# Calculated band gap, surface energy and mean nearest-neighbour distance for films with (11-20) faces

Listed here are 12 films with (11-20) faces with their band gap, surface energy and mean nearest-neighbour distance. These are calculated values, obtained with PBEsol in the unnamed code, not measurements.

| crystal | crystal structure | film | band gap (eV) | surface energy (J/m²) | mean nearest-neighbour distance (Å) |
|---|---|---|---|---|---|
| AlInAs2(11-20) | R3m | 4.2 Å | 1.7 | 0.536 | 2.4557 |
| Zn2Hg3Te4Se(11-20) | R3m | 8.8 Å | 1.0 | 0.147 | 2.6201 |
| MgGeN2(11-20) | P3m1 | 9.6 Å | 0.8 | 1.151 | 1.8559 |
| BaNiO3(11-20) | P6_3mc | 11.2 Å | 0.6 | 0.884 | 2.0153 |
| K2ZnCdBi2(11-20) | P-6m2 | 9.6 Å | 0.6 | 0.363 | 2.9400 |
| Mg3N2(11-20) | R-3c | 10.8 Å | 0.5 | 1.633 | 2.0539 |
| SrLa(11-20) | WC type | 5.8 Å | 0.0 | 0.578 | 3.4257 |
| LaCoO3(11-20) | R-3c | 5.4 Å | 0.0 | 1.148 | 1.9593 |
| WSi2(11-20) | P6_222 | 3.1 Å | 0.0 | 2.361 | 2.3993 |
| CoSe(11-20) | NiAs type | 5.3 Å | 0.0 | 0.688 | 2.2839 |
| ZrMoN2(11-20) | P-6m2 | 6.0 Å | 0.0 | 1.948 | 2.0620 |
| SiC(11-20) | R3m | 4.6 Å | 0.0 | 2.794 | 1.7139 |

- As a rule, crystals with a larger mean nearest-neighbour distance have a lower surface energy, though the tendency is not strict.
- Compare WSi2(11-20) with BaNiO3(11-20): the mean nearest-neighbour distance of WSi2(11-20) is larger (2.3993 Å against 2.0153 Å), while its surface energy is higher (2.361 J/m² against 0.884 J/m²). This runs against the tendency.
- The largest mean nearest-neighbour distance in the table belongs to SrLa(11-20) (3.4257 Å). The smallest mean nearest-neighbour distance belongs to SiC(11-20) (1.7139 Å).